Calculated effective electron mass, effective hole mass and band gap for crystals of four elements

For this table we calculated the effective electron mass, effective hole mass and band gap of 10 crystals of four elements, using LDA as implemented in GPAW. Keep in mind that the mean atomic mass comes from the chemical formula, not from the calculations. The band gaps here come from LDA, which usually underestimates them compared with measurement. Calculations of this kind do not show whether all of these crystals can actually be made, and some of them exist only on paper.

| crystal | electron mass (mₑ) | hole mass (mₑ) | band gap (eV) | mean atomic mass (u) |
|---|---|---|---|---|
| ZrTiMn2O6 (R3) | 2.14 | 2.45 | 0.9 | 34.50 |
| Sc3AlInN5 (Imm2) | 0.32 | 0.50 | 0.7 | 34.67 |
| HfTi2Pb3O9 (Cm) | 0.77 | 0.50 | 2.0 | 69.32 |
| Mg3Zn2Cd3S8 (Pm) | 0.18 | 0.47 | 1.8 | 49.84 |
| Al3CuAs2Se2 (P-4m2) | 0.13 | 0.34 | 1.0 | 56.53 |
| ScAl2InAs4 (P3m1) | 0.92 | 0.29 | 0.5 | 64.18 |
| Zn6Te2SeS3 (P3m1) | 0.12 | 0.25 | 0.3 | 68.55 |
| K2LiBiCl6 (P4/mmm) | 0.19 | 0.18 | 1.3 | 50.68 |
| BiSbTe2S (R3m) | 0.26 | 0.12 | 0.4 | 123.60 |
| AlGaInAs3 (Cm) | 0.04 | 0.10 | 0.6 | 72.72 |

- As a rule of thumb for this set, the higher the mean atomic mass, the smaller the effective hole mass, with some exceptions.
- One exception is HfTi2Pb3O9. Its mean atomic mass is higher than that of K2LiBiCl6 (69.32 u against 50.68 u), yet its effective hole mass is larger (0.50 mₑ against 0.18 mₑ).
- The largest effective hole mass in this set belongs to ZrTiMn2O6 (2.45 mₑ). The smallest belongs to AlGaInAs3 (0.10 mₑ).